## The mean nearest-neighbour distances of crystals of four elements, as calculated

Here are 14 crystals of four elements with their mean nearest-neighbour distances, calculated with PET-OMAD-S using UPET. As for the mean atomic mass, that is taken from the formula rather than calculated.

```
crystal                mean nearest-neighbour distance (Å)  mean atomic mass (u)
Li2La2Ti3O10 (I4/mmm)                               1.9816                  35.0
V2W2B3C (Cm)                                        2.0285                  64.3
Sr2LiReO6 (Fm-3m)                                   2.0661                  46.4
Hf3Ti2SiC6 (P31m)                                   2.0774                  60.9
TaV2CN2 (Amm2)                                      2.1054                  53.8
HfTiCN (P4/mmm)                                     2.1960                  63.1
AlBSbAs (Pmm2)                                      2.2700                  58.6
AlGa2AsP4 (P-4m2)                                   2.3823                  45.7
Al6Sb2AsP3 (C2)                                     2.4414                  47.8
In6SbAs3P2 (Cm)                                     2.5983                  91.4
Cd4TeSe2S (Pmm2)                                    2.6242                  95.9
GeSb2Te2Se2 (Imm2)                                  2.7139                 104.2
SrCaTeS (R3m)                                       2.9870                  71.8
Cs2TlAuI6 (P4/mmm)                                  3.1127                 142.9
```

Cs2TlAuI6 has the largest mean nearest-neighbour distance in the table, at 3.1127 Å, and Li2La2Ti3O10 the smallest, at 1.9816 Å. On the whole, the mean nearest-neighbour distance rises with the mean atomic mass in this table. Against this, V2W2B3C has a higher mean atomic mass than AlGa2AsP4 (64.3 u against 45.7 u), while its mean nearest-neighbour distance is smaller: 2.0285 Å against 2.3823 Å. Calculations of this kind don't show whether all of these crystals can actually be made, and some of them exist only on paper.